Below are the formation energy, mean nearest-neighbour distance, net spin moment per atom and density of 14 crystals of four elements. They were calculated, not measured. The method was PBEsol, and the program was VASP 6.6.1.

| crystal | structure | formation energy (eV/atom) | mean nearest-neighbour distance (Å) | net moment per atom (μB) | density (g/cm³) |
|---|---|---|---|---|---|
| CdFeIrPb | P4mm | 0.5030 | 2.79 | 0.64 | 13.74 |
| Fe2Co2NiPd | P3m1 | 0.0971 | 2.48 | 1.57 | 9.47 |
| MnGa3Co3Pb | R3 | -0.0057 | 2.43 | 0.63 | 9.75 |
| FeCoNiPt | P4/mmm | -0.0673 | 2.50 | 1.38 | 12.79 |
| MnFeCo3Pt3 | P4mm | -0.0836 | 2.52 | 1.40 | 14.38 |
| Y2MnIrPb2 | P-4m2 | -0.3059 | 2.89 | 0.62 | 10.19 |
| La3Fe4Os4B6 | Fmm2 | -0.3154 | 2.23 | 0.16 | 11.07 |
| Ti2TaVS8 | Cmm2 | -1.0602 | 2.33 | 0.09 | 4.33 |
| Y2Co2S3O3 | P-4m2 | -1.5295 | 2.12 | 0.13 | 5.02 |
| Zr2HfCrN4 | C2/m | -1.5703 | 2.17 | 0.12 | 8.95 |
| NbMn2RuO6 | R3 | -1.6962 | 2.00 | 0.90 | 6.13 |
| TiNb2VO8 | Pmmm | -2.7146 | 1.98 | 0.16 | 5.22 |
| CaSc2FeO6 | R-3 | -2.7192 | 1.97 | 0.20 | 4.05 |
| LaDyAl2O6 | R32 | -3.3866 | 1.98 | 0.50 | 7.16 |

The mean nearest-neighbour distance ranges from 1.97 Å for CaSc2FeO6 to 2.89 Å for Y2MnIrPb2. In most pairs of crystals, the one with the higher formation energy also has the larger mean nearest-neighbour distance. Fe2Co2NiPd and Y2MnIrPb2 go against this tendency. Fe2Co2NiPd has the higher formation energy, 0.0971 eV/atom against -0.3059 eV/atom. Yet its mean nearest-neighbour distance is smaller, 2.48 Å against 2.89 Å.